# Results for films that contain tin: minimum direct gap and mean nearest-neighbour distance

The table below lists the minimum direct gap and mean nearest-neighbour distance of 9 films that contain tin, calculated with PBE in the unnamed code.

```
crystal,crystal structure,film,minimum direct gap (eV),mean nearest-neighbour distance (Å)
SnO2(0001),P3_221,12.8 Å,1.478,1.98
Ge2Sn2C(010),Cm,3.9 Å,0.606,2.25
Ge2Sn3C(11-20),P3m1,4.1 Å,0.614,2.38
SnS2(110),I-42d,15.2 Å,1.429,2.39
Tl2SnCl6(111),Fm-3m,5.9 Å,2.777,2.65
CdSnTeSe(11-20),R3m,4.3 Å,1.937,2.69
Sn2SeS(11-20),R-3m,8.4 Å,1.066,2.70
SnPb4S5(100),I4/mmm,8.5 Å,1.245,2.74
Sn4PbTe4Se(110),I4mm,12.8 Å,0.524,2.97
```

The largest mean nearest-neighbour distance here is that of Sn4PbTe4Se(110), 2.97 Å, and the smallest is found for SnO2(0001), 1.98 Å. In this table there is no clear relation between the minimum direct gap and the mean nearest-neighbour distance.